This table reports calculated Young's modulus and volume per atom for 12 crystals of space group Immm. The calculations were made with SevenNet-0+D3(BJ) in SevenNet 0.13.0.

| crystal | Young's modulus (GPa) | volume per atom (Å³) |
|---|---|---|
| Ga2InN3 | 235 | 10.8 |
| Zr2HfSiO8 | 217 | 11.6 |
| Sc6GaN7 | 301 | 10.9 |
| YSc6N7 | 269 | 11.7 |
| Al2InN3 | 306 | 9.8 |
| Hf2TiSnO8 | 230 | 12.0 |
| Sc2InN3 | 256 | 11.6 |
| Sc6AlN7 | 298 | 10.8 |
| HfTi2SiO8 | 259 | 10.3 |
| Y2InN3 | 194 | 14.0 |
| Sc4InN5 | 263 | 11.4 |
| Lu2InN3 | 215 | 13.0 |

At 306 GPa, the Young's modulus of Al2InN3 is the highest in the set. The lowest Young's modulus belongs to Y2InN3, with 194 GPa. The table shows a general trend of lower Young's moduli in crystals with larger volumes per atom.

YSc6N7 does not fit this tendency: its volume per atom is larger than that of Ga2InN3 (11.7 Å³ against 10.8 Å³), yet its Young's modulus is higher (269 GPa against 235 GPa). Another case I found runs against the trend as well. For Sc6GaN7 the volume per atom is 10.9 Å³ and for HfTi2SiO8 it is 10.3 Å³, so Sc6GaN7 has the larger volume per atom. Even so, the Young's modulus of Sc6GaN7, 301 GPa, is higher than that of HfTi2SiO8, 259 GPa. The volume per atom does not separate Zr2HfSiO8 and YSc6N7 (11.6 Å³ against 11.7 Å³), but the Young's modulus does, at 217 GPa and 269 GPa.